Calculated Poisson's ratio and elastic constant C12 for crystals that contain copper

We consider 11 crystals that contain copper. Their Poisson's ratio and elastic constant C12 were computed in UPET at the PET-OMAD-S level and are listed below.

\begin{tabular}{lrrr}
\hline
crystal & structure & Poisson's ratio & C12 (GPa) \\
\hline
Li2Cu2TeSe & P4mm & 0.32 & 8 \\
TaCu3Se4 & P-43m & 0.25 & 17 \\
Cu2HgBr4 & I-42m & 0.34 & 18 \\
KCuO & I4/mmm & 0.29 & 32 \\
LaCu & CsCl type & 0.40 & 57 \\
Cu2ZnSnS4 & I-42m & 0.34 & 66 \\
CuAuSnBi & P3m1 & 0.36 & 67 \\
CdCu2Ag & P4/mmm & 0.36 & 91 \\
Al3Cu3Ir2 & P3m1 & 0.41 & 115 \\
CuMo3 & Cu3Au type & 0.38 & 219 \\
TaCuW2 & F-43m & 0.42 & 229 \\
\hline
\end{tabular}

The Poisson's ratio and the elastic constant C12 tend to rise together. Where the Poisson's ratio is higher, the elastic constant C12 is mostly higher too. LaCu is an exception. Its Poisson's ratio is higher than that of CdCu2Ag (0.40 against 0.36). Yet its elastic constant C12, 57 GPa, is lower than that of CdCu2Ag, 91 GPa. The Poisson's ratio reaches its maximum for TaCuW2 and its minimum for TaCu3Se4. The two values are 0.42 and 0.25.